### Single layers that contain sulfur: band gap and mean nearest-neighbour distance

The table holds calculated band gap and mean nearest-neighbour distance for 14 single layers that contain sulfur. The method was PBEsol, and the program was GPAW 26.7.0.

```
crystal	band gap (eV)	mean nearest-neighbour distance (Å)
ZrSnTeSe2S	0.0	2.6465
Hf2Ta2Te3SeS4	0.0	2.5691
Mo2Te3S	1.1	2.5460
TiWTe3S	0.0	2.5448
ReMoTe2S2	0.0	2.4802
W3TeSeS4	1.8	2.4427
WMo3Se4S4	1.6	2.4340
NbMoSeS3	0.0	2.4308
NbMo3Se2S6	0.0	2.4193
NbWMoSeS5	0.0	2.4157
TaMoS4	0.0	2.4150
Re2WS6	0.0	2.3934
ReMo2SeS5	0.0	2.3827
BeAl2S4	1.7	2.2382
```

There is no clear connection between the mean nearest-neighbour distance and the band gap in these data. Mo2Te3S and TiWTe3S have nearly the same mean nearest-neighbour distance, 2.5460 Å and 2.5448 Å. Their band gap differs clearly: 1.1 eV against 0.0 eV.